Below are 13 single layers that contain selenium. Their mean nearest-neighbour distance and effective electron mass were calculated with LDA. The program was CP2K.

```
crystal,mean nearest-neighbour distance (Å),electron mass (mₑ)
ScSbSe3,2.69,0.20
MoTeSe,2.58,0.64
Al4TeSeS2,2.36,0.41
Ga2InTeSe2,2.51,0.15
ZrSeS,2.57,0.38
MoSe2,2.51,0.53
MoSeS,2.43,0.50
BiSbSe3,2.83,0.11
InSe,2.62,0.17
BiSbTeSe2,2.88,0.10
SnSeS,2.60,0.30
PbSe,2.74,0.10
Pb2SeS,2.67,0.14
```

BiSbTeSe2 has the largest mean nearest-neighbour distance, with 2.88 Å. Al4TeSeS2 has the smallest, with 2.36 Å. The effective electron mass and the mean nearest-neighbour distance tend to move in opposite directions. There may be exceptions. An exception is MoTeSe. Its effective electron mass of 0.64 mₑ is larger than the 0.41 mₑ of Al4TeSeS2. Its mean nearest-neighbour distance of 2.58 Å is larger than the 2.36 Å of Al4TeSeS2.